Computed density and volume per atom of crystals of space group Cm

Calculated density and volume per atom are given here for 13 crystals of space group Cm. The method is Stillinger-Weber, and the program is LAMMPS. The column of mean atomic mass needs no calculation. The formula fixes it.

| crystal | density (g/cm³) | mean atomic mass (u) | volume per atom (Å³) |
|---|---|---|---|
| ZnCdSeS | 5.04 | 72.21 | 23.8 |
| Cd6TeSe2S3 | 5.38 | 88.02 | 27.2 |
| ZnCdHgS3 | 5.68 | 79.09 | 23.1 |
| ZnCdTe2 | 5.79 | 108.25 | 31.0 |
| ZnCd6Te6Se | 5.84 | 113.17 | 32.2 |
| Zn7Hg2Te6S3 | 5.99 | 95.59 | 26.5 |
| Cd6HgTe6Se | 6.18 | 122.83 | 33.0 |
| Zn3CdHgTe5 | 6.26 | 114.71 | 30.4 |
| ZnCd2HgTe4 | 6.41 | 125.15 | 32.4 |
| Cd4Hg2Se5S | 6.47 | 106.48 | 27.3 |
| ZnCdHgSe3 | 6.53 | 102.55 | 26.1 |
| ZnCdHgTe3 | 6.60 | 126.86 | 31.9 |
| Hg4TeS3 | 7.89 | 128.27 | 27.0 |

The table shows a tendency. As the mean atomic mass grows, the density mostly grows as well. One exception is Cd6HgTe6Se. Its mean atomic mass of 122.83 u exceeds the 102.55 u of ZnCdHgSe3. Its density, 6.18 g/cm³, is nevertheless lower than the 6.53 g/cm³ of ZnCdHgSe3.

The volume per atom of Cd6HgTe6Se is 33.0 Å³. That of ZnCdHgSe3 is 26.1 Å³. This difference outweighs the heavier atoms of Cd6HgTe6Se. As a result, Cd6HgTe6Se is the less dense crystal. The tendency also fails for ZnCdTe2 and Zn7Hg2Te6S3. ZnCdTe2 has the higher mean atomic mass, with 108.25 u compared with 95.59 u. Its density of 5.79 g/cm³ is nonetheless lower than the value of 5.99 g/cm³ for Zn7Hg2Te6S3. ZnCdTe2 has the heavier atoms of the two. It is still the less dense one. Its atoms take up more room, at 31.0 Å³ per atom against 26.5 Å³ for Zn7Hg2Te6S3. Density is the mean atomic mass divided by the volume per atom, so this explains the difference. The series ZnCdHgS3 5.68 g/cm³, ZnCdHgSe3 6.53 g/cm³, ZnCdHgTe3 6.60 g/cm³ differs in one element only, taken from one group. Each step down raises the density.